# Crystals that contain oxygen: band gap on the k-point mesh, formation energy, volume per atom and maximum atomic spin moment

For 10 crystals that contain oxygen, the band gap on the k-point mesh, formation energy, volume per atom and maximum atomic spin moment were calculated with PBE+U, using VASP 6.6.1. The results are collected in the table that follows. Zero stands for any gap under 0.1 eV.

| crystal | gap on the k-point mesh (eV) | formation energy (eV/atom) | volume per atom (Å³) | max. spin moment of an atom (μB) |
|---|---|---|---|---|
| BaFe2P2O8 (P-1) | 4.08 | -2.650 | 12.9 | 3.7 |
| Cr8Cd3NiO16 (Cm) | 2.70 | -2.109 | 11.7 | 3.0 |
| V2Zn2O7 (C2/c) | 2.56 | -2.169 | 14.1 | 0.0 |
| CrCoNiO4 (Imma) | 1.85 | -1.667 | 10.2 | 2.9 |
| TaVBi3O9 (P2_1) | 1.74 | -2.298 | 13.7 | 1.0 |
| Mn2AgBiO4 (P4/nmm) | 0.51 | -1.405 | 17.1 | 4.5 |
| BaMn3Sn4O12 (Im-3) | 0.32 | -2.165 | 12.7 | 4.6 |
| Mn2SnO4 (Imma) | 0.16 | -2.065 | 13.1 | 4.6 |
| VTlCu6O8 (Imm2) | 0.00 | -0.720 | 12.8 | 3.3 |
| VInO2 (Fd-3m) | 0.00 | -1.574 | 13.5 | 2.0 |

Knowing the volume per atom of one of these crystals says little about its maximum atomic spin moment. The 3 crystals that contain manganese have a mean volume per atom of 14.3 Å³, the others one of 12.7 Å³.